## Lattice parameters a across crystals of the CsCl type

For 10 crystals of the CsCl type, the lattice parameters a given here were computed with SevenNet-l3i5, using SevenNet. No calculation lies behind the mean atomic mass, which is determined by the composition given in the formula.

| crystal | a (Å) | mean atomic mass (u) |
|---|---|---|
| CsCl | 4.217 | 84 |
| LaMg | 3.965 | 82 |
| LiMg | 3.430 | 16 |
| NaS | 3.401 | 28 |
| MnAu | 3.228 | 126 |
| NiSn | 3.208 | 89 |
| NiGe | 2.954 | 66 |
| MnAl | 2.948 | 41 |
| NiSi | 2.827 | 43 |
| BeNi | 2.605 | 34 |

The largest lattice parameter a in the set belongs to CsCl (4.217 Å), and the smallest belongs to BeNi (2.605 Å). Within this table there is no discernible connection between the lattice parameter a and the mean atomic mass. Separating out the 4 crystals that contain nickel gives a mean lattice parameter a of 2.899 Å for that group and 3.531 Å for the remainder.